Computed values for crystals that contain phosphorus: volume per atom and band gap

Below, 10 crystals that contain phosphorus are compared by their volume per atom and band gap, each calculated with PBEsol as implemented in VASP.

| crystal | structure | volume per atom (Å³) | band gap (eV) |
|---|---|---|---|
| Al3In3Sb5P | Pm | 30.10 | 0.0 |
| In4SbP3 | I-42m | 27.46 | 0.2 |
| Hg3AsP | P-6m2 | 25.61 | 0.0 |
| Ag5PS4I2 | Amm2 | 22.97 | 1.0 |
| NaLiP2Se4 | Cm | 21.51 | 0.3 |
| In2PN | Cm | 19.97 | 0.0 |
| AlBSbP | R3m | 19.39 | 0.6 |
| Co2As2PCl | P2_1 | 14.36 | 0.0 |
| TiRuP | P-62m | 13.42 | 0.0 |
| AlB4P5 | Cm | 13.07 | 0.4 |

No obvious connection between the volume per atom and the band gap emerges from these values. One should expect the band gaps from PBEsol to fall below measured ones in most cases.